## Density and maximum atomic spin moment of crystals that contain oxygen

The table below lists density and maximum atomic spin moment for 17 crystals that contain oxygen. All values are calculated, using LDA in VASP.

```
crystal,density (g/cm³),max. spin moment of an atom (μB)
CrPdSeO (Cm),7.80,2.0
HfNbV2O8 (P2/m),6.49,1.3
TiMn2AuO4 (Pmmm),7.79,4.2
Mn2CO (R-3m),6.79,2.5
La2TiFeO6 (P4/mmm),7.16,0.9
CaMnO3 (Pnma),4.81,2.5
CoNiC2O6 (R-3),4.66,2.6
ZnCuGe2O6 (R3),6.42,0.6
HfTiV2O8 (Imm2),6.15,0.9
CaVPbO4 (I4mm),7.05,0.7
Mg2TiMnO6 (P4/mmm),4.04,2.5
Ba2GaFeO4F2 (I4/mmm),6.75,3.1
VO2 (rutile),4.92,0.0
CoRh2O4 (spinel),7.50,2.2
TiTaO4 (P-4m2),8.30,0.6
Fe2SiO4 (spinel),5.13,3.5
TaNbV2O8 (Pm),6.59,1.5
```

There is no clear trend between density and maximum atomic spin moment in these crystals. Group the crystals by whether they contain manganese. The 4 that do have a mean maximum atomic spin moment of 2.9 μB. The others come to 1.5 μB.